### Crystals that contain niobium: maximum zone-centre phonon frequency without LO shift and transverse speed of sound

Calculated with PET-OMat-S in UPET, the maximum zone-centre phonon frequency without LO shift and transverse speed of sound of 11 crystals that contain niobium are collected in the table below.

\begin{tabular}{lrr}
\hline
crystal & max. phonon at Γ, no LO shift (cm⁻¹) & transverse speed of sound (km/s) \\
\hline
Hf2TiNbO8 (Pmmm) & 765.49 & 3.6 \\
NbGa2Ni9 (P4/mmm) & 272.97 & 3.2 \\
Ta2NbVN4 (Pmm2) & 670.00 & 4.4 \\
Nb4VN5 (C2/m) & 583.18 & 3.7 \\
TaNbW2 (F-43m) & 223.94 & 2.1 \\
Nb2CoNi2Si4 (P3m1) & 354.78 & 2.9 \\
NbVTe5 (Amm2) & 231.37 & 1.6 \\
Li2NbBiO6 (R3) & 730.81 & 3.3 \\
Ti2NbN3 (I4/mmm) & 564.12 & 4.6 \\
Nb3AsP2 (Fdd2) & 376.89 & 3.8 \\
Hf3Nb3SnSb (R3) & 217.40 & 1.9 \\
\hline
\end{tabular}

Where the maximum zone-centre phonon frequency without LO shift is higher, the transverse speed of sound is usually higher too. An exception is Hf2TiNbO8 against Ti2NbN3: Hf2TiNbO8 has the higher maximum zone-centre phonon frequency without LO shift of the two (765.49 cm⁻¹ against 564.12 cm⁻¹), yet its transverse speed of sound of 3.6 km/s is lower than that of Ti2NbN3 (4.6 km/s). Another exception is Li2NbBiO6 compared with Nb3AsP2. Although the maximum zone-centre phonon frequency without LO shift of Li2NbBiO6 is higher (730.81 cm⁻¹ versus 376.89 cm⁻¹), its transverse speed of sound (3.3 km/s) is lower than that of Nb3AsP2 (3.8 km/s). Among these crystals, Hf2TiNbO8 has the highest maximum zone-centre phonon frequency without LO shift, at 765.49 cm⁻¹, while Hf3Nb3SnSb has the lowest, at 217.40 cm⁻¹. Of the entries, 3 contain nitrogen, and their mean maximum zone-centre phonon frequency without LO shift is 605.77 cm⁻¹, compared with 396.71 cm⁻¹ for the remaining crystals.